# Data brief: maximum zone-centre phonon frequency without LO shift, minimum optical phonon frequency and volume per atom of crystals that contain antimony

This brief records the maximum zone-centre phonon frequency without LO shift, minimum optical phonon frequency and volume per atom calculated for 9 crystals that contain antimony. All values came from PBEsol calculations run in VASP.

| crystal | max. phonon at Γ, no LO shift (cm⁻¹) | min. optical phonon at Γ (cm⁻¹) | volume per atom (Å³) |
|---|---|---|---|
| K2SrSb2O7 (I4/mmm) | 739.4 | 93.85 | 14.3 |
| AlBSbN (Pmc2_1) | 993.0 | 10.35 | 17.1 |
| IrSbS (Pca2_1) | 362.2 | 106.79 | 18.3 |
| Mg2SbCl (R3m) | 277.5 | 53.79 | 25.3 |
| K2BiSbS4 (C2/m) | 253.0 | 32.16 | 26.0 |
| Al3Sb2As (Imm2) | 342.3 | 62.03 | 27.1 |
| MgInSb (half-Heusler) | 146.1 | 96.41 | 28.7 |
| Al4InSb5 (R3m) | 322.9 | 29.81 | 30.3 |
| Ca2Sb (I4/mmm) | 224.4 | 71.50 | 30.6 |

The largest volume per atom in the table belonged to Ca2Sb (30.6 Å³), the smallest to K2SrSb2O7 (14.3 Å³). The volume per atom mostly fell as the maximum zone-centre phonon frequency without LO shift rose across the table. Al3Sb2As (maximum zone-centre phonon frequency without LO shift 342.3 cm⁻¹, volume per atom 27.1 Å³) and Mg2SbCl (maximum zone-centre phonon frequency without LO shift 277.5 cm⁻¹, volume per atom 25.3 Å³) did not fit: the crystal with the higher maximum zone-centre phonon frequency without LO shift had the larger volume per atom. Some of the crystals here exist only on paper, and the calculations did not indicate which of them can be made.